**Calculated density of states near the Fermi level and work function of films with (11-20) faces**

Here you'll find 15 films with (11-20) faces. For each, the density of states near the Fermi level and work function were calculated with PBE in Quantum ESPRESSO 7.5.

| crystal | crystal structure | film | DOS within 0.2 eV of the Fermi level (states/eV per atom) | work function (eV) |
|---|---|---|---|---|
| ScNb(11-20) | WC type | 9.2 Å | 1.35 | 3.095 |
| IrRu(11-20) | R-3m | 8.1 Å | 1.35 | 4.570 |
| CrNiTe2(11-20) | – | 8 Å, Te at the surface | 0.77 | 4.584 |
| TaS(11-20) | WC type | 8.2 Å | 0.72 | 3.974 |
| HfTiN2(11-20) | P-6m2 | 9.2 Å | 0.58 | 3.842 |
| ZrNbC2(11-20) | R-3m | 4.9 Å | 0.55 | 3.676 |
| MoN(11-20) | WC type | 10.1 Å | 0.55 | 4.298 |
| ZrNb2N3(11-20) | – | 9 Å, Zr at the surface | 0.54 | 3.626 |
| PtSb(11-20) | NiAs type | 10.6 Å | 0.54 | 4.619 |
| NbWCN(11-20) | P3m1 | 8.8 Å | 0.53 | 4.340 |
| CaSi2(11-20) | CdI2 type | 7.8 Å | 0.38 | 3.819 |
| Cu(11-20) | hcp | 6.4 Å | 0.35 | 4.468 |
| Al3NiPt(11-20) | – | 8 Å, Al at the surface | 0.35 | 4.683 |
| Nb2InN3(11-20) | – | 9 Å, In at the surface | 0.30 | 3.849 |
| ScTaC2(11-20) | R-3m | 6.4 Å | 0.19 | 3.493 |

In this table, the work function and the density of states near the Fermi level don't seem to be related in any clear way. Although the work function of IrRu(11-20) (4.570 eV) is close to that of PtSb(11-20) (4.619 eV), the density of states near the Fermi level is quite different: 1.35 states/eV per atom for IrRu(11-20) and 0.54 states/eV per atom for PtSb(11-20).